### Point defects in crystals that contain tellurium: outward shift of the neighbours and defect formation energy

Below are 10 point defects in crystals that contain tellurium. For each one the table gives the outward shift of the neighbours and defect formation energy, as calculated with PET-OMat-S in UPET 0.3.1.

<table>
<tr><th>crystal</th><th>crystal structure</th><th>defect</th><th>mean outward shift of neighbours (Å)</th><th>defect formation energy (eV)</th></tr>
<tr><td>GeSb2Te4</td><td>–</td><td>Te-on-Ge antisite, sheet, cell of 28 atoms</td><td>0.463</td><td>0.47</td></tr>
<tr><td>NiSbTe4</td><td>P2/m</td><td>Sb-on-Ni antisite, cell of 24 atoms</td><td>0.343</td><td>0.61</td></tr>
<tr><td>Sc2GeTe3Se</td><td>Imm2</td><td>Se vacancy, cell of 34 atoms</td><td>0.154</td><td>2.10</td></tr>
<tr><td>LiTa2AgTe6</td><td>C2/m</td><td>Te vacancy (next to 2 Li, 3 Ta and 7 Te), cell of 29 atoms</td><td>0.098</td><td>1.10</td></tr>
<tr><td>Pb4TeS3</td><td>Amm2</td><td>Pb vacancy (site 1 of 3), cell of 31 atoms</td><td>0.031</td><td>1.68</td></tr>
<tr><td>PdTe2</td><td>Pa-3</td><td>Pd-on-Te antisite, cell of 24 atoms</td><td>−0.024</td><td>1.57</td></tr>
<tr><td>GeBi2Te4</td><td>–</td><td>Te-on-Bi antisite, sheet, cell of 28 atoms</td><td>−0.029</td><td>1.06</td></tr>
<tr><td>Bi3SbTe3S3</td><td>–</td><td>S vacancy (next to 4 Bi and 2 Sb), sheet, cell of 19 atoms</td><td>−0.104</td><td>1.75</td></tr>
<tr><td>Zn2CdTe2S</td><td>Cm</td><td>Te vacancy (next to 1 Cd and 3 Zn), cell of 35 atoms</td><td>−0.152</td><td>2.60</td></tr>
<tr><td>Mg2ZnCd2Te5</td><td>Cm</td><td>Cd vacancy (site 1 of 2), cell of 29 atoms</td><td>−0.207</td><td>2.62</td></tr>
</table>

Of all entries, the Cd vacancy in Mg2ZnCd2Te5 has the highest defect formation energy at 2.62 eV, and the Te-on-Ge antisite in GeSb2Te4 has the lowest defect formation energy at 0.47 eV. Crystals with a higher defect formation energy tend to have a smaller outward shift of the neighbours, though there are exceptions. Counterexample: the Se vacancy in Sc2GeTe3Se, defect formation energy 2.10 eV, outward shift of the neighbours 0.154 Å, against the Te-on-Bi antisite in GeBi2Te4, defect formation energy 1.06 eV, outward shift of the neighbours −0.029 Å. The defect formation energy is higher for the Se vacancy in Sc2GeTe3Se, the outward shift of the neighbours larger. Splitting the table, the 3 entries that contain antimony come out at a mean defect formation energy of 0.94 eV, compared with 1.82 eV for the remainder. The defects here carry no charge. Energies are given for atoms exchanged with the pure elements.